# Mean nearest-neighbour distance, band gap and density of crystals of four elements from calculation

We calculate the mean nearest-neighbour distance, band gap and density of 9 crystals of four elements with r2SCAN+rVV10, using the unnamed code, and collect the results in the table below.

```
crystal,mean nearest-neighbour distance (Å),band gap (eV),density (g/cm³)
Bi5SbTe7Se2 (P3m1),3.05,0.2,7.4
ZnPdRuPb (P4mm),2.71,0.0,12.4
Mn2CdReGe2 (Cccm),2.58,0.0,8.7
HfSnPb2O6 (P4/mmm),2.20,3.0,9.8
SrLaZr2O6 (I-42m),2.20,0.0,6.1
ScNb2VB4 (P1),2.09,0.0,6.1
Sr2LiReO6 (Fm-3m),2.06,2.1,6.5
LaYNi2C4 (Pmm2),1.85,0.0,6.3
TiSi3Sn2O12 (P2),1.68,4.0,3.6
```

Of all entries, Bi5SbTe7Se2 shows the largest mean nearest-neighbour distance (3.05 Å) and TiSi3Sn2O12 the smallest (1.68 Å). Sort the table by density, and the mean nearest-neighbour distance mostly increases along with it. Sr2LiReO6 and SrLaZr2O6 go against the tendency. The density of Sr2LiReO6 is higher (6.5 g/cm³, compared with 6.1 g/cm³), and still its mean nearest-neighbour distance is smaller: 2.06 Å compared with 2.20 Å.